### Computed volume per atom and density of crystals that contain rhodium

For 19 crystals that contain rhodium, volume per atom and density were calculated with PBE in VASP 6.6.1. The table sums up what came out. Mean atomic mass is listed for reference only. It comes from the formula, not from the calculations.

```
crystal                     mean atomic mass (u)  volume per atom (Å³)  density (g/cm³)
NaRhTe (P-6m2)                             84.50                  24.6             5.71
PtRhSe3 (cubic perovskite)                106.98                  23.7             7.49
CsRh2 (cubic Laves)                       112.91                  21.9             8.56
KRh (P-1)                                  71.00                  21.5             5.48
Ta4Rh (Im-3m)                             165.34                  21.1            13.01
KRh (P6/mmm)                               71.00                  20.9             5.65
TlRh2 (fluorite)                          136.73                  20.0            11.36
PrRh3H (P6_3/mcm)                          90.13                  18.8             7.97
PdRh (rock salt)                          104.66                  17.0            10.20
RhBSe3 (cubic perovskite)                  70.13                  16.6             7.00
NaRh2 (P6/mmm)                             76.27                  16.0             7.92
AgRh (WC type)                            105.39                  15.8            11.08
Rh3Ir2 (P-6m2)                            138.63                  14.3            16.09
Rh2Ir (P-3m1)                             132.68                  14.2            15.49
Rh5Ir (P-62m)                             117.80                  14.1            13.84
Rh4Ir (I4/m)                              120.77                  14.1            14.21
RhSi (Pnma)                                65.50                  13.9             7.82
CeRh3B2 (P6/mmm)                           78.41                  13.4             9.68
TaRhN2 (P4/mmm)                            77.97                  10.6            12.19
```

The highest density in the table belongs to Rh3Ir2, at 16.09 g/cm³, and the lowest to KRh (P-1), at 5.48 g/cm³. Sorting by mean atomic mass mostly sorts by density as well: crystals with a higher mean atomic mass generally show a higher density. PtRhSe3 and TaRhN2 are a case where it does not hold. PtRhSe3 has 106.98 u for mean atomic mass and TaRhN2 has 77.97 u, yet the density of PtRhSe3 is lower, at 7.49 g/cm³ against 12.19 g/cm³. PtRhSe3 has the heavier atoms, but TaRhN2 is still denser. The atoms of PtRhSe3 each take up 23.7 Å³, while those of TaRhN2 take up 10.6 Å³. Averaged over the 4 crystals that contain iridium, the density is 14.91 g/cm³. The others average 8.74 g/cm³. For TlRh2 and Rh3Ir2 the mean atomic mass is almost equal (136.73 u vs. 138.63 u), whereas the density is clearly different (11.36 g/cm³ vs. 16.09 g/cm³).